Table of maximum atomic spin moment and density of states near the Fermi level for sheets that contain vanadium

The table lists 9 sheets that contain vanadium with their maximum atomic spin moment and density of states near the Fermi level. We calculate all values with PBEsol in GPAW.

\begin{tabular}{lrr}
\hline
crystal & max. spin moment of an atom (μB) & DOS within 0.2 eV of the Fermi level (states/eV per atom) \\
\hline
VFeBr6 & 3.500 & 1.453 \\
HfVTe4 & 1.355 & 0.532 \\
HfVTe2Se2 & 1.328 & 0.507 \\
Hf2V2Se5S3 & 0.898 & 0.343 \\
ZrVS4 & 0.877 & 0.532 \\
VPtTe2Se2 & 0.815 & 0.559 \\
YVS6 & 0.729 & 0.391 \\
VAlTe2Se2 & 0.711 & 0.447 \\
VO2 & 0.527 & 0.538 \\
\hline
\end{tabular}

We find no clear link between the maximum atomic spin moment and the density of states near the Fermi level in these crystals. VFeBr6 has the highest density of states near the Fermi level in the table, at 1.453 states/eV per atom. Hf2V2Se5S3 has the lowest, at 0.343 states/eV per atom.